A table of density and volume per atom for crystals that contain cadmium

We begin with a table of 9 crystals that contain cadmium and their density and volume per atom. The values come from calculations with PET-OMat-S, carried out in UPET. The mean atomic mass in the table is not a result of the calculations. It follows directly from the formula.

```
crystal      structure  density (g/cm³)  volume per atom (Å³)  mean atomic mass (u)
ZnCdC2O6           R-3            4.543                  10.9                    30
MgZn2Cd3Te6       P3m1            5.153                  33.8                   105
Zn3CdSe4            Pm            5.160                  25.1                    78
Cd3HgTeSeS2       Amm2            5.643                  29.7                   101
Cd2Sn2TeS3        Pmmm            5.721                  24.9                    86
ZnCdHgSe3         P3m1            6.073                  28.0                   103
Cd3Hg2Te5          R3m            6.240                  36.6                   138
CdHg2Te3          Imm2            6.736                  36.8                   149
CdHg7Te2S6        P3m1            6.982                  29.2                   123
```

Crystals with a larger volume per atom tend to have a higher mean atomic mass as well. An exception is MgZn2Cd3Te6. Its volume per atom (33.8 Å³) is larger than that of CdHg7Te2S6 (29.2 Å³), while its mean atomic mass (105 u) is lower than that of CdHg7Te2S6 (123 u). The volume per atom of CdHg2Te3, 36.8 Å³, is the largest in the table, while that of ZnCdC2O6, 10.9 Å³, is the smallest. On average, the volume per atom is 31.8 Å³ for the 6 crystals that contain tellurium and 21.3 Å³ for the rest.